### On the degree of spin polarisation near the Fermi level, net spin moment per atom and density of states near the Fermi level of crystals that contain ruthenium

The degree of spin polarisation near the Fermi level, net spin moment per atom and density of states near the Fermi level of 6 crystals that contain ruthenium were calculated with revPBE by means of Quantum ESPRESSO. The values are reported in the table below. The geometries had been obtained in advance by relaxation with PBE.

| crystal | structure | degree of spin polarisation (%) | net moment per atom (μB) | DOS within 0.2 eV of the Fermi level (states/eV per atom) |
|---|---|---|---|---|
| Co2NiRu | Pmm2 | 9.3 | 1.016 | 1.19 |
| AlNi6Ru | P4/mmm | 24.3 | 0.485 | 1.03 |
| Ba2TaRuO6 | P4/mmm | 37.6 | 0.101 | 0.29 |
| BaRu2PbO6 | Imm2 | 41.1 | 0.383 | 0.39 |
| BaSrRu2O6 | Imm2 | 44.4 | 0.379 | 0.39 |
| SrRuO3 | Imma | 54.1 | 0.380 | 0.38 |

At one end of the range lies Co2NiRu, with a density of states near the Fermi level of 1.19 states/eV per atom, and at the other end lies Ba2TaRuO6, with a density of states near the Fermi level of 0.29 states/eV per atom. As a rule, though not without exceptions, the crystals with the higher densities of states near the Fermi level are also those with the larger net spin moments per atom.

Comparison of BaSrRu2O6 with SrRuO3 shows a departure from this pattern. The density of states near the Fermi level of BaSrRu2O6 is higher (0.39 states/eV per atom compared with 0.38 states/eV per atom), whereas its net spin moment per atom is smaller (0.379 μB compared with 0.380 μB). The mean density of states near the Fermi level is 0.36 states/eV per atom among the 3 crystals that contain barium and 0.87 states/eV per atom among the remaining ones.